Calculated density and mean nearest-neighbour distance for crystals of space group Cmc2_1 that contain sulfur

The table below lists density and mean nearest-neighbour distance for 9 crystals of space group Cmc2_1 that contain sulfur, calculated with Stillinger-Weber in LAMMPS 22 Jul 2025.

```
crystal,density (g/cm³),mean nearest-neighbour distance (Å)
CdHg2S3,6.7,2.5302
ZnCd2S3,4.6,2.4127
Cd3TeS2,5.3,2.5796
Zn3Se2S,4.9,2.3917
Zn2CdSeS2,4.8,2.4091
CdHg2Se2S,7.2,2.5651
Zn2CdS3,4.4,2.3762
Cd3Se2S,5.5,2.5697
Zn3TeS2,4.7,2.4144
```

In general, the density is higher where the mean nearest-neighbour distance is larger. An exception is found in ZnCd2S3 and Zn3Se2S: the mean nearest-neighbour distance of ZnCd2S3 is larger (2.4127 Å against 2.3917 Å), but its density of 4.6 g/cm³ is lower than the 4.9 g/cm³ of Zn3Se2S.